Calculations with MACE-MPA-0 in MACE provide the formation energy, Debye temperature and volume per atom of 13 crystals of three elements, which are given in the table below.

```
crystal                formation energy (eV/atom)  elastic Debye temperature (K)  volume per atom (Å³)
NbAlO4 (P2_1/c)                            −2.716                         675.05                 9.658
LiRhO2 (R-3m)                              −1.333                         410.08                 9.784
TaRuO4 (P2_1/c)                            −1.963                         482.41                10.556
Hf5WN6 (P4/mmm)                            −1.524                         423.52                11.442
ScAl2N3 (Cc)                               −1.506                         709.72                11.536
CoNi2Ru (P3m1)                              0.113                         472.70                11.770
Al2CoNi (P2/m)                             −0.334                         459.19                12.295
NbWC (P3m1)                                −0.296                         331.07                13.141
TiAl2W (Cmmm)                              −0.233                         330.69                15.636
ScNiAs (half-Heusler)                      −0.977                         439.25                16.426
PtGeAs (half-Heusler)                      −0.280                         213.69                19.015
MgZn4S5 (I-4)                              −0.932                         335.75                20.768
HfSiO4 (F-43m)                             −3.190                         298.22                23.396
```

As the Debye temperature increases, the volume per atom mostly decreases. An exception is CoNi2Ru. Its Debye temperature of 472.70 K exceeds the 410.08 K of LiRhO2, but its volume per atom, 11.770 Å³, is larger than that of LiRhO2, 9.784 Å³. The volume per atom is largest for HfSiO4, at 23.396 Å³, and smallest for NbAlO4, at 9.658 Å³.